Each of the 8 crystals that contain arsenic below was calculated with r2SCAN in VASP, and the table gives the resulting band gap and mean nearest-neighbour distance.

```json
[
  {"crystal": "TaAs (wurtzite)", "band gap (eV)": 0.000, "mean nearest-neighbour distance (Å)": 2.604},
  {"crystal": "LiAsH6 (R-3)", "band gap (eV)": 0.908, "mean nearest-neighbour distance (Å)": 1.647},
  {"crystal": "MgVAsO6 (Cm)", "band gap (eV)": 2.518, "mean nearest-neighbour distance (Å)": 1.733},
  {"crystal": "Al4Sb3As (Pmm2)", "band gap (eV)": 1.149, "mean nearest-neighbour distance (Å)": 2.576},
  {"crystal": "MnPtAs (P4_2/mmc)", "band gap (eV)": 0.000, "mean nearest-neighbour distance (Å)": 2.617},
  {"crystal": "Cu2AgAsS4 (I-4)", "band gap (eV)": 0.167, "mean nearest-neighbour distance (Å)": 2.291},
  {"crystal": "Cd2GeSnAs4 (Aem2)", "band gap (eV)": 0.000, "mean nearest-neighbour distance (Å)": 2.521},
  {"crystal": "Al6AsN5 (P31m)", "band gap (eV)": 3.483, "mean nearest-neighbour distance (Å)": 1.936}
]
```

Crystals with a larger band gap mostly have a smaller mean nearest-neighbour distance, though not in every case. One case against the tendency: Al4Sb3As has a band gap of 1.149 eV and Cu2AgAsS4 one of 0.167 eV, but the mean nearest-neighbour distance of Al4Sb3As (2.576 Å) is larger than that of Cu2AgAsS4 (2.291 Å). These calculations say nothing about whether each crystal can be made, and some of them exist only on paper.